## Formation energy and net spin moment per atom of crystals of three elements

Values of formation energy and net spin moment per atom for 9 crystals of three elements follow. They were calculated with PBEsol in GPAW. Mean atomic masses follow from the formulas, not from the calculations.

```
crystal,mean atomic mass (u),formation energy (eV/atom),net moment per atom (μB)
Mn3Zn2O8 (C2/m),33,-1.625,0.692
CeRu2Si2 (I4/mmm),80,-0.856,0.000
Al2Fe3Mo3 (R-3m),64,-0.075,0.223
CoNiW4 (R-3m),142,0.752,0.160
GaMo4Se8 (F-43m),83,-0.627,0.064
In4Co3Au (P3m1),104,0.266,0.525
V3RuO8 (C2/m),32,-2.062,0.050
Co3Ni3Cu2 (Pmm2),60,0.079,0.822
Fe2Co5Ni3 (P3m1),58,0.041,1.425
```

In most cases a crystal with a higher formation energy also has a higher mean atomic mass. Compared with GaMo4Se8, Co3Ni3Cu2 has the higher formation energy (0.079 eV/atom against −0.627 eV/atom), yet its mean atomic mass of 60 u is lower than the 83 u of GaMo4Se8. Another exception: Fe2Co5Ni3 exceeds CeRu2Si2 in formation energy (0.041 eV/atom against −0.856 eV/atom), while its mean atomic mass of 58 u is lower than the 80 u of CeRu2Si2. The mean formation energy is 0.285 eV/atom among the 4 crystals that contain cobalt and −1.049 eV/atom among the others. CoNiW4 has the highest formation energy (0.752 eV/atom), V3RuO8 the lowest formation energy (−2.062 eV/atom).